For 14 crystals that contain lanthanum we calculated the transverse speed of sound, elastic constant C12 and elastic constant C11 with PET-OMat-S, running UPET, and the results are summarised below.

<table>
<tr><th>crystal</th><th>structure</th><th>transverse speed of sound (km/s)</th><th>C12 (GPa)</th><th>C11 (GPa)</th></tr>
<tr><td>Ca2LaFeO6</td><td>R-3</td><td>3.231</td><td>86</td><td>199</td></tr>
<tr><td>La2TiVO6</td><td>Fm-3m</td><td>3.131</td><td>106</td><td>319</td></tr>
<tr><td>LaInN2</td><td>P4/mmm</td><td>2.859</td><td>57</td><td>194</td></tr>
<tr><td>LaHfTaO6</td><td>P312</td><td>2.715</td><td>130</td><td>265</td></tr>
<tr><td>LaTiGa4</td><td>P6/mmm</td><td>2.393</td><td>59</td><td>115</td></tr>
<tr><td>LaAgSb2</td><td>P4/nmm</td><td>2.064</td><td>45</td><td>105</td></tr>
<tr><td>La3AlB</td><td>Pm-3m</td><td>1.793</td><td>35</td><td>66</td></tr>
<tr><td>La2GaIn</td><td>P4/mmm</td><td>1.720</td><td>43</td><td>59</td></tr>
<tr><td>LaZn</td><td>CsCl type</td><td>1.665</td><td>39</td><td>53</td></tr>
<tr><td>LaCd2Ge2</td><td>P-3m1</td><td>1.649</td><td>40</td><td>97</td></tr>
<tr><td>LaRhSn3</td><td>I4mm</td><td>1.646</td><td>56</td><td>111</td></tr>
<tr><td>LaBi3</td><td>Cu3Au type</td><td>1.489</td><td>39</td><td>78</td></tr>
<tr><td>LaZnAuBi2</td><td>P3m1</td><td>1.381</td><td>32</td><td>74</td></tr>
<tr><td>LaPbBi2</td><td>P4/mmm</td><td>1.281</td><td>44</td><td>59</td></tr>
</table>

LaHfTaO6 has the highest elastic constant C12 in the table (130 GPa), and LaZnAuBi2 the lowest elastic constant C12 (32 GPa). On the whole, the elastic constant C11 is higher where the elastic constant C12 is higher. Not every pair fits. LaPbBi2 has an elastic constant C12 of 44 GPa and LaBi3 one of 39 GPa, yet the elastic constant C11 of LaPbBi2 (59 GPa) is lower than that of LaBi3 (78 GPa). The 3 crystals that contain oxygen have a mean elastic constant C12 of 107 GPa, against 44 GPa for the rest.